### Maximum shift of a host atom and maximum gap near the Fermi level of point defects in crystals that contain antimony

Below are 7 point defects in crystals that contain antimony with their maximum shift of a host atom and maximum gap near the Fermi level. All values were calculated with PBEsol using the unnamed code.

```
crystal     crystal structure                                     defect  max. shift of a host atom (Å)  max. gap near the Fermi level (eV)
Al3Sb2P                  Imm2               Sb vacancy, cell of 29 atoms                            0.7                                 0.5
YPtSb            half-Heusler         Sb-on-Y antisite, cell of 24 atoms                            0.0                                 0.3
Ti2InPt2Sb              I-42d               Pt vacancy, cell of 23 atoms                            0.2                                 0.4
Al2SbP                   P3m1          Al interstitial, cell of 37 atoms                            0.2                                 0.3
K2HfSb2S6                 P-3          Sb interstitial, cell of 34 atoms                            0.2                                 0.7
PbSb2S3O3                  Cm  O vacancy (site 1 of 2), cell of 26 atoms                            0.4                                 0.8
RbGaSbH                  P3m1        Ga-on-Sb antisite, cell of 36 atoms                            0.1                                 0.4
```

The Sb vacancy in Al3Sb2P has the largest maximum shift of a host atom (0.7 Å), while the Sb-on-Y antisite in YPtSb has the smallest maximum shift of a host atom (0.0 Å). Where the maximum shift of a host atom is larger, the maximum gap near the Fermi level is mostly larger too. Compare the Al interstitial in Al2SbP with the Ga-on-Sb antisite in RbGaSbH: the maximum shift of a host atom is 0.2 Å against 0.1 Å, so larger for the Al interstitial in Al2SbP, while the maximum gap near the Fermi level of the Al interstitial in Al2SbP is smaller, 0.3 eV against 0.4 eV.